### Crystals that contain arsenic: volume per atom and density

Using VASP with PBE, we calculated the volume per atom and density of 10 crystals that contain arsenic. The results are tabulated here. Mean atomic masses follow directly from the chemical formulae and were not computed.

| crystal | structure | mean atomic mass (u) | volume per atom (Å³) | density (g/cm³) |
|---|---|---|---|---|
| In3SbAs2 | P6_3mc | 102.7 | 31.90 | 5.34 |
| Bi3As2 | P-3m1 | 155.4 | 30.05 | 8.59 |
| In3SbAs2 | P4/nmm | 102.7 | 26.17 | 6.51 |
| Ga3In2As5 | I-4m2 | 81.3 | 25.99 | 5.20 |
| Ga3SbAs2 | P3m1 | 80.1 | 25.90 | 5.14 |
| As3I | P4/mmm | 87.9 | 22.44 | 6.51 |
| As2Se | P6_3/mmc | 76.3 | 21.76 | 5.82 |
| Al2BAs2 | P4mm | 42.9 | 17.53 | 4.07 |
| GaB2As3 | I-4m2 | 52.7 | 16.88 | 5.18 |
| B3As | P4/mmm | 26.8 | 9.72 | 4.58 |

Among all entries, In3SbAs2 (P6_3mc) has the largest volume per atom at 31.90 Å³, while B3As has the smallest at 9.72 Å³. Crystals with a higher mean atomic mass tend to have a larger volume per atom as well. Compared with In3SbAs2 (P6_3mc), Bi3As2 has a higher mean atomic mass (155.4 u versus 102.7 u) and yet a smaller volume per atom (30.05 Å³ versus 31.90 Å³). A mean volume per atom of 14.71 Å³ is found for the 3 crystals that contain boron. The remaining crystals average 26.32 Å³.